For 6 point defects in crystals that contain tungsten, the table gives the distance to the site's neighbours and density of states near the Fermi level obtained from HSE06 calculations in the unnamed plane-wave code.

```
crystal    crystal structure                            defect  mean distance to neighbours (Å)  DOS within 0.4 eV of the Fermi level (states/eV per atom)
WMo                CsCl type                          12.5% Pb                             2.82                                                       0.39
WSi2                  I4/mmm        Al-doped, cell of 27 atoms                             2.65                                                       0.13
Ta2NbW5                 P2/m                          12.5% Hf                             2.82                                                       0.51
W                        bcc        Ce-doped, cell of 32 atoms                             2.78                                                       0.33
W2N3                       –  O-doped, sheet, cell of 35 atoms                             2.06                                                       0.21
WMoSi2Ge2               Amm2        Zr-doped, cell of 36 atoms                             2.71                                                       0.18
```

In general, a larger distance to the site's neighbours goes with a higher density of states near the Fermi level in this table. An exception is Al-doped WSi2 against O-doped W2N3: Al-doped WSi2 has the larger distance to the site's neighbours of the two (2.65 Å against 2.06 Å), yet its density of states near the Fermi level of 0.13 states/eV per atom is lower than that of O-doped W2N3 (0.21 states/eV per atom).